The table below lists the elastic constant C33 and shear modulus of 19 crystals of four elements, all calculated with PBEsol in GPAW 26.7.0. Keep in mind that this kind of calculation says nothing about whether every one of these crystals can be made. Some are known only on paper.

```
crystal              C33 (GPa)  shear modulus (GPa)
TiCr2WC2 (P4mm)         533.37                170.8
TaWSiC (P3m1)           491.39                119.9
Ga4SeC2S (I-4)          160.89                 60.2
LuZnAgP2 (P3m1)         153.96                 44.9
CaAlPO (P6_3mc)         118.68                 46.9
Zn2CdSeS2 (I-4m2)        91.86                 26.0
Cd2HgTeS2 (P3m1)         84.96                 14.7
Sr2AgPtAs2 (P-6m2)       82.54                 33.3
LiCrPBr (P3m1)           81.54                 29.7
In3CuP2Te2 (P-4m2)       80.70                 25.4
CdHg2Te2Se (P3m1)        71.92                 13.8
Sn2PbTe2Se (P3m1)        71.01                 30.4
InCd2AuSe4 (I-42m)       67.64                 14.0
Cd2HgSe2S (I-4m2)        65.73                 15.5
SrGaGeH (P3m1)           63.22                 41.8
Cs2NaLaCl6 (P4/mmm)      55.35                  9.7
RbMg4As2P (P4/mmm)       41.73                 17.2
K2Ca2SbAs (P4mm)         35.11                 10.5
Cs4MnAs2Cl12 (R-3m)      32.34                  9.9
```

The shear modulus spans from 9.7 GPa for Cs2NaLaCl6 up to 170.8 GPa for TiCr2WC2. There is a general tendency for the shear modulus to be higher where the elastic constant C33 is higher, with some exceptions. The trend breaks for Cd2HgTeS2 relative to SrGaGeH, where a higher elastic constant C33 (84.96 GPa rather than 63.22 GPa) comes with a shear modulus that is lower, namely 14.7 GPa rather than 41.8 GPa. Taking only the 3 crystals that contain carbon, the average shear modulus is 117.0 GPa, compared with 24.0 GPa for those that do not.